Crystals that contain boron compared by band gaps

For 10 crystals that contain boron, we calculated the band gaps with TPSS, using VASP. The results are collected in the table that follows. Before these calculations, each structure was relaxed with another method, rev-vdW-DF2. Unlike the other columns, the mean atomic mass requires no calculation of the crystal. The formula alone fixes it.

```json
[
  {"crystal": "B6PN5", "structure": "R32", "mean atomic mass (u)": 13.82, "band gap (eV)": 1.93},
  {"crystal": "AlB4PN4", "structure": "Cm", "mean atomic mass (u)": 15.72, "band gap (eV)": 0.55},
  {"crystal": "AlBN2", "structure": "P-6m2", "mean atomic mass (u)": 16.45, "band gap (eV)": 2.34},
  {"crystal": "B2PN", "structure": "P-3m1", "mean atomic mass (u)": 16.65, "band gap (eV)": 0.00},
  {"crystal": "ScBN2", "structure": "P-6m2", "mean atomic mass (u)": 20.95, "band gap (eV)": 0.00},
  {"crystal": "B6SbN5", "structure": "R32", "mean atomic mass (u)": 21.39, "band gap (eV)": 0.83},
  {"crystal": "InB2N3", "structure": "Cmcm", "mean atomic mass (u)": 29.74, "band gap (eV)": 0.46},
  {"crystal": "B2SbN3", "structure": "Cmcm", "mean atomic mass (u)": 30.90, "band gap (eV)": 0.00},
  {"crystal": "BSbN2", "structure": "P-6m2", "mean atomic mass (u)": 40.15, "band gap (eV)": 0.00},
  {"crystal": "InBPN", "structure": "P3m1", "mean atomic mass (u)": 42.65, "band gap (eV)": 0.00}
]
```

AlBN2 and B2PN are a near match in mean atomic mass (16.45 u and 16.65 u) but not in band gap, which is 2.34 eV for AlBN2 and 0.00 eV for B2PN. Crystals with a higher mean atomic mass tend to have a smaller band gap. The tendency does not hold everywhere. Compared with B2PN, InB2N3 has a higher mean atomic mass (29.74 u against 16.65 u) but a larger band gap (0.46 eV against 0.00 eV).